# Table of change in volume per atom and distance to the site's neighbours for point defects in crystals that contain germanium

This table collects calculated change in volume per atom and distance to the site's neighbours for 7 point defects in crystals that contain germanium, obtained with PBE in GPAW.

| crystal | crystal structure | defect | change in volume (%) | mean distance to neighbours (Å) |
|---|---|---|---|---|
| Ge3C2 | Cm | 25% B | 2.0 | 1.79 |
| Ge2Sn | P-3m1 | B-doped, cell of 24 atoms | -4.1 | 2.23 |
| SiGe | R-3m | P-doped, cell of 32 atoms | -0.8 | 2.44 |
| Ge | P6_3/mmc | 3.12% Ga | 0.1 | 2.48 |
| Ge11Sn | P3m1 | P-doped, cell of 48 atoms | 0.1 | 2.49 |
| Ge5Sn3 | R3 | Al-doped, cell of 32 atoms | 0.8 | 2.59 |
| Ta2NbGe6 | C222 | As-doped, cell of 36 atoms | 0.1 | 2.82 |

The largest distance to the site's neighbours in the table belongs to As-doped Ta2NbGe6, at 2.82 Å, and the smallest to Ge3C2 with 25% B, at 1.79 Å. The change in volume per atom and the distance to the site's neighbours appear unrelated across these crystals.